We calculate the elastic constants C12 of 16 crystals of space group I4/mmm with MACE-MPA-0, using MACE, and collect the results in the table below. We compute the mean atomic mass from the formula rather than from the simulations.

```
crystal        C12 (GPa)  mean atomic mass (u)
In4Ag3             39.36                   112
ZrHf2CN2          173.23                    81
Bi2SeO2            79.08                   106
Sr4TaNbAl2O12     107.12                    44
Ca5S4O             38.52                    34
Nb3Ni4            151.35                    73
TaNb4N5           337.99                    62
Fe2Pd3Pt2          91.06                   117
KFe2Sb2            63.67                    79
In2TeO2            83.95                    78
Mn3Cd2O5          107.02                    47
LiNi8              65.76                    53
Al3Ru4Mo          160.35                    73
FeCo2Pt2          127.62                   113
Co3Pd2             66.23                    78
HfNb4N5           308.81                    62
```

For these crystals, knowing the mean atomic mass tells us little about the elastic constant C12. Among the crystals, TaNb4N5 reaches the highest elastic constant C12 with 337.99 GPa, while Ca5S4O shows the lowest elastic constant C12 with 38.52 GPa.